For 8 crystals that contain zinc, I calculated the band gaps with LDA, using GPAW. The values are collected below. Before these calculations, the structures were relaxed with a different method, PBEsol. For clarity, the mean atomic mass is derived from the formula and is not a calculated result.

| crystal | band gap (eV) | mean atomic mass (u) |
|---|---|---|
| Zn3Cd3SeS5 (P3m1) | 1.0 | 64.39 |
| Zn2SnO4 (I-42d) | 0.9 | 44.78 |
| ZnBe2H6 (C222) | 4.9 | 9.94 |
| ZnPd3 (Cmmm) | 0.0 | 96.16 |
| Zn4Te3Se (P-4m2) | 1.0 | 90.41 |
| ZnCdHg2Te4 (P-42m) | 0.0 | 136.17 |
| ZnHg4Te5 (P1) | 0.0 | 150.57 |
| MgZnTe2 (Pmn2_1) | 1.5 | 86.22 |

There is a general tendency for the band gap to be smaller in crystals whose mean atomic mass is higher, with some departures. Compare MgZnTe2 with Zn2SnO4. The mean atomic mass is 86.22 u for MgZnTe2 and 44.78 u for Zn2SnO4, so it is higher for MgZnTe2, yet the band gap of MgZnTe2, 1.5 eV, is larger than the 0.9 eV of Zn2SnO4.